Crystals that contain sulfur and their transverse speed of sound, elastic constant C33, volume per atom and elastic constant C44

For 9 crystals that contain sulfur, the table gives the transverse speed of sound, elastic constant C33, volume per atom and elastic constant C44. The calculations used PET-OMAD-S+D3(BJ) as implemented in UPET 0.3.1.

```
crystal      structure  transverse speed of sound (km/s)  C33 (GPa)  volume per atom (Å³)  C44 (GPa)
Mg3Te2S           P3m1                              1.83       69.0                28.310        9.5
K2BaS2           P-3m1                              2.06       36.1                30.188       17.1
BaAg2S2          P-3m1                              1.71      106.4                21.922       10.9
BaHfS3            P4mm                              2.87      185.3                23.511       34.9
Zn2Cd4Se3S3       P3m1                              1.86      112.6                23.719       15.7
Cd3Te2S           P3m1                              1.56       80.0                29.774       11.8
BaNa2S2          P-3m1                              2.55       59.8                25.266       25.2
MgZn2SeS2        I-4m2                              2.49       89.3                20.706       33.4
Mg2SeS           P-4m2                              2.16       62.1                23.517       19.4
```

The transverse speed of sound and the elastic constant C44 tend to rise together. The tendency does not hold for Mg3Te2S and Cd3Te2S. Although the transverse speed of sound of Mg3Te2S is higher (1.83 km/s against 1.56 km/s), its elastic constant C44 is lower (9.5 GPa against 11.8 GPa).